### Exercise: comparing electron affinity, minimum direct gap and ionisation energy across films that contain gallium

We start from a table of 11 films that contain gallium. For each one it gives the electron affinity, minimum direct gap and ionisation energy, as calculated with PBE+D3(BJ) in SIESTA. The structures were not relaxed with the same method: that step was done earlier with PBE.

| crystal | crystal structure | film | electron affinity (eV) | minimum direct gap (eV) | ionisation energy (eV) |
|---|---|---|---|---|---|
| Al3GaAs3P(11-20) | R3m | 4.0 Å | 3.5 | 2.1 | 5.492 |
| GaIn2Sb2As(010) | Cm | 6.7 Å | 4.2 | 0.8 | 4.649 |
| GaIn2As2N(100) | I-4m2 | 4.0 Å | 4.2 | 0.3 | 4.536 |
| Ga2O3(110) | C2/m | 9.0 Å | 5.0 | 1.8 | 6.768 |
| GaAlSb2(010) | Pmc2_1 | 15.2 Å | 3.8 | 0.8 | 4.494 |
| Ga5Sb2As3(010) | Cm | 8.4 Å | 3.7 | 1.1 | 4.697 |
| GaInAs2(11-20) | R3m | 10.6 Å | 4.0 | 0.8 | 4.806 |
| Ca4LiGaAs4(010) | Cm | 8.5 Å | 3.0 | 0.5 | 3.533 |
| Al2Ga3Sb5(100) | I-4m2 | 4.4 Å | 3.7 | 1.1 | 4.813 |
| Ga4InSb5(11-20) | R3m | 8.9 Å | 3.8 | 0.9 | 4.448 |
| Al3Ga2As5(100) | I-4m2 | 8.1 Å | 4.0 | 1.6 | 5.137 |

As a rule, the ionisation energy and the minimum direct gap rise together here, although the rule need not hold for every pair. A case that runs against it is GaIn2Sb2As(010), whose ionisation energy of 4.649 eV exceeds the 4.448 eV of Ga4InSb5(11-20), while its minimum direct gap of 0.8 eV is smaller than the value for Ga4InSb5(11-20), 0.9 eV. Looking down the ionisation energy column, the largest value belongs to Ga2O3(110) (6.768 eV) and the smallest to Ca4LiGaAs4(010) (3.533 eV).